Computed maximum zone-centre phonon frequency without LO shift and volume per atom for crystals that contain cadmium

We calculated the maximum zone-centre phonon frequency without LO shift and volume per atom of 13 crystals that contain cadmium with PBE in VASP 6.6.1. The results are collected in the table. The mean atomic mass is not a calculated result but follows directly from the formula.

```json
[
  {"crystal": "Cd2Bi", "structure": "P6/mmm", "mean atomic mass (u)": 144.6, "max. phonon at Γ, no LO shift (cm⁻¹)": 121.69, "volume per atom (Å³)": 27.0},
  {"crystal": "HgCdTe2", "structure": "Pmn2_1", "mean atomic mass (u)": 142.1, "max. phonon at Γ, no LO shift (cm⁻¹)": 138.37, "volume per atom (Å³)": 36.6},
  {"crystal": "ZnCd3Te4", "structure": "P-43m", "mean atomic mass (u)": 114.1, "max. phonon at Γ, no LO shift (cm⁻¹)": 151.83, "volume per atom (Å³)": 34.5},
  {"crystal": "La2CdP2Te", "structure": "P-6m2", "mean atomic mass (u)": 96.6, "max. phonon at Γ, no LO shift (cm⁻¹)": 354.30, "volume per atom (Å³)": 34.8},
  {"crystal": "TlCdCl3", "structure": "cubic perovskite", "mean atomic mass (u)": 84.6, "max. phonon at Γ, no LO shift (cm⁻¹)": 232.49, "volume per atom (Å³)": 29.0},
  {"crystal": "MnCdSe2", "structure": "R3m", "mean atomic mass (u)": 81.3, "max. phonon at Γ, no LO shift (cm⁻¹)": 204.80, "volume per atom (Å³)": 27.7},
  {"crystal": "ZnCd2SeS2", "structure": "P3m1", "mean atomic mass (u)": 72.2, "max. phonon at Γ, no LO shift (cm⁻¹)": 303.01, "volume per atom (Å³)": 25.2},
  {"crystal": "Mg2CdAs2", "structure": "P-3m1", "mean atomic mass (u)": 62.2, "max. phonon at Γ, no LO shift (cm⁻¹)": 260.84, "volume per atom (Å³)": 22.6},
  {"crystal": "ZnIn4CdO8", "structure": "F-43m", "mean atomic mass (u)": 54.6, "max. phonon at Γ, no LO shift (cm⁻¹)": 591.43, "volume per atom (Å³)": 13.9},
  {"crystal": "BaCdF4", "structure": "R-3m", "mean atomic mass (u)": 54.3, "max. phonon at Γ, no LO shift (cm⁻¹)": 319.59, "volume per atom (Å³)": 17.1},
  {"crystal": "CdSiCS", "structure": "P3m1", "mean atomic mass (u)": 46.1, "max. phonon at Γ, no LO shift (cm⁻¹)": 616.20, "volume per atom (Å³)": 16.0},
  {"crystal": "ZnCdF4", "structure": "Cmmm", "mean atomic mass (u)": 42.3, "max. phonon at Γ, no LO shift (cm⁻¹)": 462.52, "volume per atom (Å³)": 14.1},
  {"crystal": "MgCdF4", "structure": "Cmmm", "mean atomic mass (u)": 35.5, "max. phonon at Γ, no LO shift (cm⁻¹)": 469.64, "volume per atom (Å³)": 13.7}
]
```

Of the crystals listed, CdSiCS has the highest maximum zone-centre phonon frequency without LO shift (616.20 cm⁻¹) and Cd2Bi the lowest (121.69 cm⁻¹). As a tendency, the mean atomic mass is lower for the crystals with a higher maximum zone-centre phonon frequency without LO shift. The tendency fails for La2CdP2Te and Mg2CdAs2. Although La2CdP2Te has the higher maximum zone-centre phonon frequency without LO shift, 354.30 cm⁻¹ against 260.84 cm⁻¹, its mean atomic mass of 96.6 u is higher than the 62.2 u of Mg2CdAs2.